### Distance to the site's neighbours and substitution energy across a set of indium-doped crystals

The 9 indium-doped crystals in the following table are characterised by their distance to the site's neighbours and substitution energy, each value being the result of a calculation with PET-MAD-S 1.6 in UPET.

```
crystal,crystal structure,defect,mean distance to neighbours (Å),substitution energy (eV)
GaGeSbTe4,–,"In-doped, sheet, cell of 28 atoms",2.8718,-0.863
Si2Ge3Sn,P3m1,"In-doped, cell of 24 atoms",2.5679,0.087
Ti2ZnPd,P4mm,"In-doped, cell of 32 atoms",2.9373,0.306
ScHf3Al12,P4mm,"In-doped, cell of 32 atoms",2.9618,0.367
GaP,wurtzite,"In-doped, cell of 36 atoms",2.5044,0.480
SiGe,I-4m2,"In-doped, cell of 30 atoms",2.5658,0.603
Al8Mo3,C2/m,"In-doped, cell of 33 atoms",2.8208,1.213
Y3Pt4,R-3,"In-doped, cell of 28 atoms",2.9783,2.101
TiMoN2,P6_3/mmc,"In-doped, cell of 32 atoms",2.2690,3.608
```

The substitution energies range from -0.863 eV for In-doped GaGeSbTe4 up to 3.608 eV for In-doped TiMoN2. As far as this set of crystals is concerned, the substitution energy gives no clear indication of the distance to the site's neighbours. A mean substitution energy of -0.058 eV is found for the 3 crystals that contain germanium, and of 1.346 eV for the rest.